# A survey of Young's modulus and elastic constant C12 in crystals of space group R-3m

For 14 crystals of space group R-3m, we collect here the Young's modulus and elastic constant C12 as calculated with PET-OMat-S using UPET 0.3.1.

```
crystal	Young's modulus (GPa)	C12 (GPa)
AlGaAg	27.4	53.3
BaCoF6	46.5	37.1
GeSn4Te5	55.0	18.2
Sc4Te3	68.8	29.9
Ge2Pb3Se5	69.4	23.0
Ge2TeSe	79.3	24.0
HfNbSi2	107.7	87.8
Fe6GeAs	176.6	117.1
TaNb4N5	199.7	205.9
Co2NiCu	211.2	140.1
FeCoPt2	234.8	119.4
TiMoN2	259.0	236.9
HfSi5N8	459.5	114.5
Si5GeN8	539.5	122.5
```

Broadly, crystals with a higher Young's modulus also tend to have a higher elastic constant C12. Not every crystal follows this pattern. Compare Ge2Pb3Se5 and AlGaAg, whose Young's modulus values are 69.4 GPa and 27.4 GPa, respectively. Although the Young's modulus of Ge2Pb3Se5 is higher, its elastic constant C12 (23.0 GPa) is lower than that of AlGaAg (53.3 GPa). Of the crystals in the table, 4 contain nitrogen. Their mean elastic constant C12 is 169.9 GPa, against 65.0 GPa for the others.